# Change in volume per atom and distance to the site's neighbours for a set of point defects in crystals that contain scandium

The change in volume per atom and distance to the site's neighbours of 14 point defects in crystals that contain scandium are given in the table below. None of these values is measured: each was calculated with PBE in VASP.

| crystal | crystal structure | defect | change in volume (%) | mean distance to neighbours (Å) |
|---|---|---|---|---|
| Sc2AlN3 | Immm | Ti-doped, cell of 30 atoms | −1.575 | 2.15 |
| Sc2Al | P6_3/mmc | Ge-doped, cell of 36 atoms | −0.599 | 3.08 |
| Sc4Al2InN7 | R3m | 14.3% O | −0.411 | 2.26 |
| ScGaIn2O6 | R3 | Mo-doped, cell of 40 atoms | −0.324 | 2.14 |
| ScInN2 | R-3m | Zr-doped, cell of 32 atoms | −0.255 | 2.27 |
| ScAl3N4 | Pm-3m | 6.25% O | 0.325 | 2.18 |
| YSc2InN4 | I4/mmm | Sn-doped, cell of 32 atoms | 0.431 | 2.33 |
| YScGaN3 | P3m1 | O-doped, −3% biaxial strain in the (0001) plane, cell of 24 atoms | 0.562 | 2.32 |
| ScS | R-3m | Se-doped, +3% biaxial strain in the (111) plane, cell of 32 atoms | 0.682 | 2.76 |
| YScN2 | C2/m | 8.33% C | 0.960 | 2.39 |
| ScBO3 | R-3c | Be-doped, cell of 30 atoms | 0.995 | 1.54 |
| YSc2Al2N5 | R3m | 20% C | 2.155 | 2.38 |
| ScTiN2 | Pmmn | In-doped, cell of 32 atoms | 2.298 | 2.26 |
| Sc3Al2N5 | R-3m | 25% Mg | 2.340 | 2.25 |

The change in volume per atom ranges from −1.575 % for Ti-doped Sc2AlN3 up to 2.340 % for Sc3Al2N5 with 25% Mg. No clear trend links the change in volume per atom to the distance to the site's neighbours in this set of results. Although the distance to the site's neighbours of Zr-doped ScInN2 (2.27 Å) is very close to that of In-doped ScTiN2 (2.26 Å), the change in volume per atom is quite different: −0.255 % against 2.298 %.